# Crystals that contain germanium and their formation energy, density of states near the Fermi level and mean nearest-neighbour distance

This covers 9 crystals that contain germanium. For each one the table gives formation energy, density of states near the Fermi level and mean nearest-neighbour distance, calculated with r2SCAN in VASP 6.6.1.

| crystal | structure | formation energy (eV/atom) | DOS within 0.2 eV of the Fermi level (states/eV per atom) | mean nearest-neighbour distance (Å) |
|---|---|---|---|---|
| Si2GeSnC2 | P3m1 | 0.45 | 0.119 | 2.059 |
| ZnInGe | half-Heusler | 0.20 | 0.480 | 2.793 |
| Cr3Mo3Ge2 | R32 | 0.01 | 0.630 | 2.437 |
| ZnGeAs2 | R3m | −0.16 | 0.127 | 2.422 |
| Ta3Si4Ge2 | Fmm2 | −0.27 | 0.253 | 2.691 |
| Ti3WSi2Ge2 | Pm | −0.31 | 0.476 | 2.635 |
| ThCu2Ge2 | I4/mmm | −0.52 | 0.317 | 2.595 |
| Hf2SiGe | Pmc2_1 | −0.76 | 0.185 | 2.619 |
| LaGe | Pnma | −0.94 | 0.767 | 2.932 |

If you sort by mean nearest-neighbour distance, the density of states near the Fermi level mostly rises along with it. A larger mean nearest-neighbour distance tends to mean a higher density of states near the Fermi level. Cr3Mo3Ge2 and Ta3Si4Ge2 are a counterexample. With 2.691 Å against 2.437 Å, Ta3Si4Ge2 has the larger mean nearest-neighbour distance. But its density of states near the Fermi level is lower: 0.253 states/eV per atom, against 0.630 states/eV per atom for Cr3Mo3Ge2. Ti3WSi2Ge2 and Hf2SiGe are close in mean nearest-neighbour distance (2.635 Å, 2.619 Å) but not in density of states near the Fermi level (0.476 states/eV per atom, 0.185 states/eV per atom). Of these crystals, 4 contain silicon. Their mean density of states near the Fermi level is 0.258 states/eV per atom, against 0.464 states/eV per atom for the rest. Si2GeSnC2 has the lowest density of states near the Fermi level here, 0.119 states/eV per atom. At the other end is LaGe, with 0.767 states/eV per atom.